## Computed substitution energy, gap between filled and empty levels and maximum atomic spin moment across bismuth-doped crystals

For 9 bismuth-doped crystals, we calculated substitution energy, gap between filled and empty levels and maximum atomic spin moment with r2SCAN, using VASP 6.6.1. The results are given in the following table.

| crystal | crystal structure | defect | substitution energy (eV) | gap between filled and empty levels (eV) | max. spin moment of an atom (μB) |
|---|---|---|---|---|---|
| Mg2SiO4 | P-3m1 | Bi-doped, cell of 42 atoms | 8.25 | 0.8 | 0.3 |
| SiO2 | C2/c | Bi-doped, cell of 24 atoms | 7.85 | 0.7 | 0.2 |
| Si3Ge3N8 | R3 | Bi-doped, cell of 28 atoms | 4.87 | 0.3 | 0.2 |
| Sc2S3 | Fddd | Bi-doped, cell of 40 atoms | 4.08 | 0.0 | 0.3 |
| ZnAlGaS4 | I-4 | Bi-doped, cell of 35 atoms | 3.47 | 0.6 | 0.3 |
| Rb2MnS2 | Ibam | Bi-doped, cell of 30 atoms | 2.97 | 0.9 | 4.4 |
| Al2CdSe4 | I-4 | Bi-doped, cell of 35 atoms | 2.47 | 0.6 | 0.3 |
| MnCd3Te4 | Pmm2 | Bi-doped, cell of 32 atoms | 2.04 | 0.0 | 4.4 |
| AlGaTeS2 | Imm2 | Bi-doped, cell of 30 atoms | 1.23 | 1.1 | 0.4 |

In this table, the gap between filled and empty levels and the maximum atomic spin moment show no clear relation to each other. The defects are treated as neutral. Atoms added or removed are exchanged with the pure elements, and the energies are given on that basis.